The following table holds the electron affinity, band gap and ionisation energy of 14 films with (11-20) faces. Each value was obtained from a PBE calculation in CP2K. The calculations start from structures relaxed with another method, LDA.

```
crystal             crystal structure   film  electron affinity (eV)  band gap (eV)  ionisation energy (eV)
Si2GeC(11-20)                    P3m1  6.8 Å                   4.407          0.158                     4.6
GaInAsN(11-20)                    R3m  7.4 Å                   4.393          0.598                     5.0
Al2Ga3As2P3(11-20)                R3m  7.8 Å                   4.249          1.166                     5.4
CdHgTeS(11-20)                   P3m1  8.7 Å                   4.199          1.158                     5.4
InAgAsI(11-20)                    R3m  8.6 Å                   3.912          1.357                     5.3
GaInSb2(11-20)                   P3m1  4.4 Å                   3.781          1.280                     5.1
Hg2AsI(11-20)                     R3m  8.9 Å                   3.761          1.332                     5.1
Ga3AsP2(11-20)                   P3m1  3.9 Å                   3.755          1.736                     5.5
ZnCdTeSe(11-20)                   R3m  6.3 Å                   3.661          1.666                     5.3
Cd5Te4S(11-20)                    R3m  8.9 Å                   3.419          1.575                     5.0
Mg2SeS(11-20)                     R3m  6.1 Å                   3.317          2.827                     6.1
LiGaO2(11-20)                    R-3m  8.7 Å                   3.163          2.746                     5.9
YAlO3(11-20)                     P3m1  9.9 Å                   1.714          2.921                     4.6
RbScO2(11-20)                    R-3m  8.0 Å                   1.062          2.220                     3.3
```

Crystals with a larger electron affinity tend to have a smaller band gap. One exception is Ga3AsP2(11-20). Its electron affinity of 3.755 eV exceeds the 3.419 eV of Cd5Te4S(11-20), but its band gap (1.736 eV) is larger than that of Cd5Te4S(11-20) (1.575 eV).